### Calculated degree of spin polarisation near the Fermi level and maximum zone-centre phonon frequency without LO shift for crystals of space group P4/mmm

The following table covers 9 crystals of space group P4/mmm. It shows their calculated degree of spin polarisation near the Fermi level and maximum zone-centre phonon frequency without LO shift, obtained with PBEsol in VASP.

```
crystal   degree of spin polarisation (%)  max. phonon at Γ, no LO shift (cm⁻¹)
Fe2CoRh                                65                                265.62
AlFe3Co2                               56                                335.23
FeCoPt2                                43                                227.43
MnCo3                                  27                                267.16
Co2IrMo                                10                                232.97
NbAlCo2                                 6                                350.70
Sc2InCo                                 5                                258.40
Ti2CoMo                                 4                                304.45
AlCo2Ir                                 2                                313.44
```

- The highest degree of spin polarisation near the Fermi level in this set belongs to Fe2CoRh, and the lowest degree of spin polarisation near the Fermi level belongs to AlCo2Ir. Their values are 65 % and 2 %.
- Put the degree of spin polarisation near the Fermi level column next to the maximum zone-centre phonon frequency without LO shift column and no pattern appears. In this set there is no clear link between them.
- Of the crystals in the table, 3 contain iron. These have a mean degree of spin polarisation near the Fermi level of 55 %. The other crystals have a mean of 9 %.